Results for crystals that contain molybdenum: formation energy and volume per atom

The table below holds the formation energy and volume per atom of 18 crystals that contain molybdenum, obtained from rev-vdW-DF2 calculations performed in VASP.

<table>
<tr><th>crystal</th><th>structure</th><th>formation energy (eV/atom)</th><th>volume per atom (Å³)</th></tr>
<tr><td>ZrMoS4</td><td>P2/m</td><td>-1.15</td><td>19.354</td></tr>
<tr><td>HfMoS4</td><td>C2/m</td><td>-1.16</td><td>19.383</td></tr>
<tr><td>W3MoTe2Se6</td><td>Pm</td><td>-0.45</td><td>21.886</td></tr>
<tr><td>MoTeO6</td><td>P2_1/m</td><td>-1.34</td><td>12.453</td></tr>
<tr><td>TiMoTe2S2</td><td>P3m1</td><td>-0.78</td><td>21.996</td></tr>
<tr><td>MoBiI</td><td>P-6m2</td><td>0.28</td><td>25.721</td></tr>
<tr><td>ZrMoSe4</td><td>P-6m2</td><td>-0.88</td><td>22.682</td></tr>
<tr><td>ReWMoS6</td><td>Cm</td><td>-0.80</td><td>17.731</td></tr>
<tr><td>NbMo3Te5Se3</td><td>P3m1</td><td>-0.42</td><td>23.715</td></tr>
<tr><td>Nb3MoTe2Se6</td><td>Pm</td><td>-0.71</td><td>22.939</td></tr>
<tr><td>Mo4Te3Se5</td><td>Pm</td><td>-0.51</td><td>22.429</td></tr>
<tr><td>MoSnTeSe3</td><td>P3m1</td><td>-0.29</td><td>24.563</td></tr>
<tr><td>Mo5Se6S4</td><td>P-3m1</td><td>-0.58</td><td>19.280</td></tr>
<tr><td>ReMoTe2Se2</td><td>P-6m2</td><td>-0.16</td><td>23.132</td></tr>
<tr><td>TiTa2MoS8</td><td>Pmm2</td><td>-1.15</td><td>18.906</td></tr>
<tr><td>MoSbBr</td><td>P-6m2</td><td>0.02</td><td>22.452</td></tr>
<tr><td>W2Mo2Te7S</td><td>Cm</td><td>-0.24</td><td>24.556</td></tr>
<tr><td>WMoO6</td><td>P4/n</td><td>-2.19</td><td>13.535</td></tr>
</table>

Crystals with a higher formation energy tend to have a larger volume per atom as well. W3MoTe2Se6 departs from this trend: its formation energy of -0.45 eV/atom exceeds the -0.88 eV/atom of ZrMoSe4, yet its volume per atom of 21.886 Å³ is smaller than the 22.682 Å³ of ZrMoSe4.